# Formation energy and maximum atomic spin moment of crystals of space group Pmmm: calculated values

This table collects formation energy and maximum atomic spin moment for 18 crystals of space group Pmmm, all obtained from PBE+U calculations in VASP 6.6.1.

| crystal | formation energy (eV/atom) | max. spin moment of an atom (μB) |
|---|---|---|
| LaGdCo4Ni6 | -0.19 | 7.0 |
| Ba2LuNi3O7 | -2.23 | 1.7 |
| Sr2LaMn3O7 | -2.65 | 4.3 |
| Gd3Tl10Fe | 0.07 | 7.1 |
| Eu2Ni5Cu5 | -0.10 | 6.7 |
| Ba2LaMn3O7 | -2.67 | 4.4 |
| Ba3SrCr4O12 | -2.53 | 2.5 |
| Ca2LaMn3O7 | -2.59 | 4.2 |
| Ca2YMn3O7 | -2.61 | 4.2 |
| LaGdCo10 | -0.05 | 7.0 |
| Ba3CaV4O12 | -2.86 | 1.2 |
| Gd3Pd4As2P2 | -1.03 | 6.9 |
| Sr2LuMn3O7 | -2.67 | 4.2 |
| Gd2Al5Ag5 | -0.33 | 6.9 |
| Eu3Pd4As4 | -0.90 | 6.7 |
| GdYNi10 | -0.31 | 6.9 |
| Sr3CaFe4O8 | -2.29 | 3.7 |
| Sr2GdMn3O7 | -2.64 | 6.8 |

The formation energy ranges from -2.86 eV/atom for Ba3CaV4O12 to 0.07 eV/atom for Gd3Tl10Fe. The formation energy and the maximum atomic spin moment tend to rise together. Where the formation energy is higher, the maximum atomic spin moment is mostly larger. Compare Ba2LuNi3O7 and Ba2LaMn3O7. The formation energy is -2.23 eV/atom for Ba2LuNi3O7 and -2.67 eV/atom for Ba2LaMn3O7, and the maximum atomic spin moment is 1.7 μB for Ba2LuNi3O7 and 4.4 μB for Ba2LaMn3O7. The crystal with the higher formation energy thus has the smaller maximum atomic spin moment, against the tendency. With a formation energy of -2.67 eV/atom for Ba2LaMn3O7 and -2.64 eV/atom for Sr2GdMn3O7, the two are almost equal in formation energy. Their maximum atomic spin moment, at 4.4 μB and 6.8 μB, is not. Averaged over the 10 crystals that contain oxygen, the formation energy is -2.57 eV/atom. Over the remaining crystals it is -0.35 eV/atom.